Calculations with rigid-ion Morse in LAMMPS provide the bulk modulus, minimum optical phonon frequency, Debye temperature and density of the 11 crystals that contain oxygen gathered in the table below.

| crystal | structure | bulk modulus (GPa) | min. optical phonon at Γ (cm⁻¹) | elastic Debye temperature (K) | density (g/cm³) |
|---|---|---|---|---|---|
| TiSi2SnO8 | I-4m2 | 217 | 44.14 | 654.19 | 4.640 |
| SiO2 | P3_221 | 38 | 166.21 | 550.36 | 2.623 |
| MgZn4O5 | C2/m | 186 | 147.20 | 645.83 | 6.642 |
| BaSrTi2O6 | Fm-3m | 165 | 131.54 | 580.38 | 5.552 |
| Ba3Ti2SnO9 | Cmmm | 160 | 94.24 | 520.97 | 6.452 |
| Sr2TiSnO6 | Fm-3m | 162 | 26.46 | 572.00 | 5.709 |
| SnSiO4 | Pmma | 97 | -85.72 | 347.54 | 2.605 |
| TiO2 | Pbcn | 221 | 222.10 | 779.76 | 4.246 |
| Ca4ZnO5 | R-3m | 126 | 44.96 | 526.49 | 4.002 |
| BaSr2Ti3O9 | P-3m1 | 166 | 122.56 | 593.74 | 5.389 |
| Zn4SiSnO8 | F-43m | 154 | 113.24 | 446.37 | 6.074 |

Comparing the bulk modulus with the Debye temperature, one finds that the two mostly rise together, a higher bulk modulus going with a higher Debye temperature in most of the table. A departure from this tendency is seen for Zn4SiSnO8 and SiO2. Of the two, Zn4SiSnO8 has the higher bulk modulus, 154 GPa compared with 38 GPa, whereas its Debye temperature, 446.37 K, is lower than the 550.36 K of SiO2. The 6 crystals that contain titanium have a mean Debye temperature of 616.84 K, whereas the others average 503.32 K. Of the crystals listed, TiO2 has the highest Debye temperature, 779.76 K, and SnSiO4 the lowest, at 347.54 K. As the table of phonon frequencies is read, it should be kept in mind that a negative number represents an imaginary frequency, which in turn means that the structure cannot be stable in this form.